For 8 films that contain aluminium, the work function and mean nearest-neighbour distance were calculated with the unnamed plane-wave code at the r2SCAN level. The results are given in the table.

| crystal | crystal structure | film | work function (eV) | mean nearest-neighbour distance (Å) |
|---|---|---|---|---|
| AlCoAg(110) | I4mm | 6.1 Å | 4.668 | 2.448 |
| AlCu8(100) | – | 8 Å, Cu at the surface | 4.478 | 2.476 |
| TaAlCu2(110) | P4/mmm | 6.1 Å | 4.435 | 2.536 |
| AlNiCu(110) | – | 12 Å, Al at the surface | 4.851 | 2.428 |
| AlAs(001) | rock salt | 5.2 Å | 5.137 | 2.513 |
| Y4AlNi3(001) | – | 11 Å, Al at the surface | 3.476 | 2.635 |
| LaTiAl4(11-20) | P6/mmm | 4.5 Å | 4.228 | 2.793 |
| ScAl2GaP4(110) | P4/mmm | 12.9 Å | 4.631 | 2.494 |

- Where the mean nearest-neighbour distance is larger, the work function is mostly smaller.
- AlAs(001) goes against this: its mean nearest-neighbour distance is larger than that of AlCoAg(110) (2.513 Å against 2.448 Å), yet its work function is larger (5.137 eV against 4.668 eV).
- The mean nearest-neighbour distance ranges from 2.428 Å for AlNiCu(110) to 2.793 Å for LaTiAl4(11-20).